Overview of the substitution energy, gap between filled and empty levels and maximum atomic spin moment of nitrogen-doped crystals

This table gives the substitution energy, gap between filled and empty levels and maximum atomic spin moment of 8 nitrogen-doped crystals. All values were calculated with PBE using VASP 6.6.1.

```
crystal    crystal structure                     defect  substitution energy (eV)  gap between filled and empty levels (eV)  max. spin moment of an atom (μB)
Zn2GeSnO6                 R3  N-doped, cell of 40 atoms                      4.39                                      0.80                             0.511
AlGaO3                    Cm  N-doped, cell of 30 atoms                      4.45                                      1.46                             0.546
Li2TaNbO6                 R3  N-doped, cell of 40 atoms                      5.33                                      0.76                             0.494
Sr2HfTiO6               I4/m  N-doped, cell of 40 atoms                      5.36                                      0.49                             0.484
La2O3                 P6/mmm  N-doped, cell of 30 atoms                      5.37                                      0.50                             0.511
CeO2                fluorite  N-doped, cell of 24 atoms                      5.43                                      0.00                             0.415
HfO2                  P2_1/c  N-doped, cell of 24 atoms                      5.48                                      0.61                             0.486
Mg5ZnO6                 C2/m  N-doped, cell of 24 atoms                      5.53                                      0.00                             0.412
```

In general, the substitution energy is lower where the gap between filled and empty levels is larger, though not in every case. The tendency does not hold for N-doped HfO2 and N-doped Sr2HfTiO6. The gap between filled and empty levels of N-doped HfO2 is larger (0.61 eV, against 0.49 eV for N-doped Sr2HfTiO6). Its substitution energy is higher (5.48 eV, against 5.36 eV). The substitution energy ranges from 4.39 eV for N-doped Zn2GeSnO6 to 5.53 eV for N-doped Mg5ZnO6. Each defect is neutral. Atoms added or removed are exchanged with the pure elements, and the energies are given on that basis.